The table below lists the formation energy and minimum direct gap I have calculated so far for 11 crystals that contain phosphorus, using PBE in Quantum ESPRESSO 7.5. The column of mean atomic mass is derived from the formula of each crystal rather than calculated. Whether all of these crystals can actually be made is not shown by calculations like these, and some of them exist only on paper.

| crystal | formation energy (eV/atom) | mean atomic mass (u) | minimum direct gap (eV) |
|---|---|---|---|
| AlIn2As2P (Cm) | −0.3272 | 72.9 | 0.456 |
| Al2In3As3P2 (R3m) | −0.3263 | 68.5 | 0.328 |
| LaCuPCl (R3m) | −0.9573 | 67.2 | 1.992 |
| Al4In3As3P4 (R3m) | −0.3856 | 57.2 | 0.750 |
| YGaP2 (P-4m2) | −0.6122 | 55.1 | 0.504 |
| Ga7AsP6 (Imm2) | −0.4142 | 53.5 | 1.277 |
| Al4Ga3As3P4 (R3m) | −0.4871 | 47.6 | 1.185 |
| Al8GaInP10 (Cm) | −0.5676 | 35.5 | 1.518 |
| K4Li2AsP (Amm2) | −0.4315 | 34.5 | 0.991 |
| Al8AsP7 (R3m) | −0.6145 | 31.7 | 2.254 |
| GaB2PN2 (P3m1) | −0.3474 | 25.1 | 1.149 |

Al8AsP7 comes out with the largest minimum direct gap in the table, 2.254 eV, while the smallest minimum direct gap, 0.328 eV, belongs to Al2In3As3P2. I see a general tendency for a higher formation energy to go with a smaller minimum direct gap. The trend does not hold for Ga7AsP6 and YGaP2. Although the formation energy of Ga7AsP6 is higher (−0.4142 eV/atom compared with −0.6122 eV/atom), its minimum direct gap of 1.277 eV is larger than the 0.504 eV of YGaP2.